Crystals with the rutile structure, with lattice parameter a and band gap

Given below are lattice parameter a and band gap of 10 crystals with the rutile structure, as calculated with PW91 using VASP 6.6.1. The mean atomic mass is not a calculated result. It follows from the formula.

\begin{tabular}{lrrr}
\hline
crystal & a (Å) & band gap (eV) & mean atomic mass (u) \\
\hline
MgH2 & 4.4994 & 3.762 & 8.77 \\
NaO2 & 4.1611 & 0.000 & 18.33 \\
GeO2 & 4.4971 & 1.052 & 34.88 \\
RuO2 & 4.5238 & 0.000 & 44.36 \\
SnO2 & 4.8281 & 0.665 & 50.24 \\
HfO2 & 4.8578 & 3.891 & 70.16 \\
OsO2 & 4.5272 & 0.000 & 74.08 \\
PbO2 & 4.4512 & 1.093 & 79.73 \\
OsS2 & 5.3639 & 0.000 & 84.78 \\
OsSe2 & 5.6681 & 0.000 & 116.06 \\
\hline
\end{tabular}

Where the lattice parameter a is larger, the mean atomic mass is usually higher as well. Compare RuO2 (lattice parameter a 4.5238 Å, mean atomic mass 44.36 u) with PbO2 (lattice parameter a 4.4512 Å, mean atomic mass 79.73 u). RuO2 has the larger lattice parameter a, yet the lower mean atomic mass. OsSe2 has the largest lattice parameter a in the table, at 5.6681 Å. NaO2 has the smallest, at 4.1611 Å. For MgH2 and OsO2, the lattice parameter a is nearly identical (4.4994 Å, 4.5272 Å), while the mean atomic mass is clearly different (8.77 u, 74.08 u).

With PW91, calculated band gaps usually fall below measured values.